The band gap and ionisation energy reported here for 8 films that contain phosphorus are calculated values. I obtained them with PBEsol, as implemented in VASP 6.6.1, and list them in the table.

\begin{tabular}{lrrrr}
\hline
crystal & crystal structure & film & band gap (eV) & ionisation energy (eV) \\
\hline
InP(110) & zinc blende & 22.9 Å & 0.875 & 5.163 \\
AlIn2Sb2P(010) & Imm2 & 8.8 Å & 0.377 & 4.548 \\
In3AsP2(100) & I-4m2 & 8.4 Å & 1.081 & 5.080 \\
Mg2P2O7(110) & C2/m & 10.0 Å & 4.942 & 7.394 \\
Al4Sb2AsP(010) & Cm & 6.2 Å & 0.000 & 5.213 \\
InBAsP(11-20) & P3m1 & 7.4 Å & 0.699 & 4.881 \\
Al2AsP(010) & Pmc2\_1 & 13.6 Å & 1.276 & 5.369 \\
Al2GaInP4(11-20) & R3m & 3.9 Å & 1.968 & 5.779 \\
\hline
\end{tabular}

I find the largest band gap for Mg2P2O7(110) (4.942 eV) and the smallest band gap for Al4Sb2AsP(010) (0.000 eV). As a rule, though not without exception, a crystal with a higher ionisation energy also has a larger band gap here. I find a departure from this tendency in Al4Sb2AsP(010) and In3AsP2(100). The ionisation energy is 5.213 eV for Al4Sb2AsP(010) and 5.080 eV for In3AsP2(100), so it is higher for Al4Sb2AsP(010), yet the band gap of Al4Sb2AsP(010), 0.000 eV, is smaller than the 1.081 eV of In3AsP2(100).